**Crystals that contain phosphorus: effective hole mass and band gap**

The table covers 13 crystals that contain phosphorus. Its columns give the effective hole mass and band gap, computed with PBE in VASP 6.6.1. Before these calculations, each crystal structure had been relaxed with PBEsol.

| crystal | hole mass (mₑ) | band gap (eV) |
|---|---|---|
| Rb5PI2 (P4/mmm) | 1.968 | 0.55 |
| LiAsP3HO10 (C2) | 1.216 | 4.52 |
| Al3As2P (Cm) | 0.274 | 1.42 |
| AlGaAsP (Pc) | 0.256 | 1.21 |
| GaBP2 (R3m) | 0.265 | 0.40 |
| B3P2N (Cmc2_1) | 0.573 | 1.69 |
| Al5As2P3 (Imm2) | 0.307 | 1.44 |
| Si2P2O (Cmc2_1) | 0.715 | 1.34 |
| Ga6PN5 (P31m) | 0.405 | 1.36 |
| B6PN5 (P31m) | 0.664 | 3.58 |
| Sr3P2O8 (R-3m) | 1.990 | 5.74 |
| InNi2PO6 (R3) | 2.900 | 1.10 |
| Al3As2P (Cc) | 0.279 | 1.47 |

Knowing the effective hole mass of a crystal here does not help to guess its band gap.